# Calculated band gap and effective hole mass of crystals of three elements

Listed below are 8 crystals of three elements together with their band gap and effective hole mass, as calculated with TASK using GPAW. All calculations start from structures relaxed beforehand with HSE06. The mean atomic mass follows from the chemical formula, so it does not depend on the calculations.

```
crystal   structure  band gap (eV)  hole mass (mₑ)  mean atomic mass (u)
GaAuS2        I-42d           0.95           0.425                 82.70
YAgS2       P-42_1m           2.24           0.722                 65.22
AlCuSe2       I-42d           2.24           0.772                 62.12
Sr3NiO4       Pm-3m           0.78           1.023                 48.19
BaSr3O4       Pm-3m           3.97           0.937                 58.02
GaCuSe2       I-42d           1.01           0.356                 72.80
SnPb5Te6       C2/m           1.28           0.127                160.03
YInS2           R3m           1.85           0.369                 66.96
```

Of all entries, Sr3NiO4 shows the largest effective hole mass and SnPb5Te6 the smallest, with values of 1.023 mₑ and 0.127 mₑ. In general, a larger effective hole mass goes with a lower mean atomic mass, although the trend is not strict. GaAuS2 and GaCuSe2 run against this tendency. GaAuS2 has the larger effective hole mass of the two (0.425 mₑ and 0.356 mₑ), while its mean atomic mass is higher (82.70 u and 72.80 u).